Crystals of space group R-3m that contain selenium: Poisson's ratio, shear modulus, basal-plane phonon-limited electron mobility at 300 K and lattice parameter c

Using PBEsol in Quantum ESPRESSO, we obtain the Poisson's ratio, shear modulus, basal-plane phonon-limited electron mobility at 300 K and lattice parameter c of 6 crystals of space group R-3m that contain selenium. The table below lists the results. Mobilities combine HSE06 bands (VASP) with GGA electron–phonon couplings (Quantum ESPRESSO).

<table>
<tr><th>crystal</th><th>Poisson's ratio</th><th>shear modulus (GPa)</th><th>basal-plane phonon-limited electron mobility at 300 K (cm²/(V s))</th><th>c (Å)</th></tr>
<tr><td>MgZnSe2</td><td>0.2924</td><td>34.7</td><td>174.1</td><td>18.59</td></tr>
<tr><td>MgPbSe2</td><td>0.2787</td><td>30.7</td><td>60.6</td><td>20.30</td></tr>
<tr><td>MgCdSe2</td><td>0.2736</td><td>36.2</td><td>163.3</td><td>19.20</td></tr>
<tr><td>NaSbSe2</td><td>0.2551</td><td>23.0</td><td>242.8</td><td>21.02</td></tr>
<tr><td>NaInSe2</td><td>0.2497</td><td>25.4</td><td>87.7</td><td>20.86</td></tr>
<tr><td>NaYSe2</td><td>0.2362</td><td>26.6</td><td>41.3</td><td>20.69</td></tr>
</table>

Where the shear modulus is higher, the lattice parameter c is mostly smaller. Compared with MgZnSe2, MgCdSe2 has a higher shear modulus, 36.2 GPa against 34.7 GPa, but a lattice parameter c that is larger, 19.20 Å against 18.59 Å. MgCdSe2 has the highest shear modulus in the table, 36.2 GPa, and NaSbSe2 has the lowest, 23.0 GPa.